## Calculated band gaps for crystals that contain oxygen

This table holds band gaps for 9 crystals that contain oxygen. The values come from rSCAN calculations run in Quantum ESPRESSO 7.5. Before these calculations, the structures were relaxed with PBE. Unlike the other columns, the mean atomic mass comes from the formula and was not calculated.

```
crystal      structure  band gap (eV)  mean atomic mass (u)
BaMgTi2O6         Pmm2           3.12                  35.3
Zr3HfO8          I-42m           4.65                  48.3
ZrTiO4           P-4m2           2.89                  33.8
LaCuO2            P3m1           0.00                  58.6
KAlMo2O8         P-3m1           4.28                  32.2
CdO          rock salt           0.00                  64.2
Ba3SrMn4O12      P-3m1           1.15                  45.6
La2Ti2O7         Fd-3m           3.36                  44.1
SiO2            Pna2_1           6.15                  20.0
```

In most pairs, the crystal with the larger band gap has the lower mean atomic mass. An exception appears with Zr3HfO8 (band gap 4.65 eV, mean atomic mass 48.3 u) and ZrTiO4 (band gap 2.89 eV, mean atomic mass 33.8 u): the crystal with the larger band gap, Zr3HfO8, has the higher mean atomic mass.